## Crystals that contain yttrium, calculated mean nearest-neighbour distance and Poisson's ratio

The table holds mean nearest-neighbour distance and Poisson's ratio for 6 crystals that contain yttrium. The values come from optB88-vdW calculations run in VASP.

<table>
<tr><th>crystal</th><th>mean nearest-neighbour distance (Å)</th><th>Poisson's ratio</th></tr>
<tr><td>YPb3 (Cu3Au type)</td><td>3.45</td><td>0.408</td></tr>
<tr><td>YSn3 (Cu3Au type)</td><td>3.34</td><td>0.375</td></tr>
<tr><td>YIn3 (Cu3Au type)</td><td>3.28</td><td>0.310</td></tr>
<tr><td>YGa3 (Cu3Au type)</td><td>3.02</td><td>0.276</td></tr>
<tr><td>YBi (rock salt)</td><td>3.16</td><td>0.255</td></tr>
<tr><td>YAl3 (Cu3Au type)</td><td>3.02</td><td>0.193</td></tr>
</table>

As a rule, a larger mean nearest-neighbour distance goes with a higher Poisson's ratio, though not in every case. YBi goes against this: its mean nearest-neighbour distance is larger than that of YGa3 (3.16 Å against 3.02 Å), yet its Poisson's ratio is lower (0.255 against 0.276).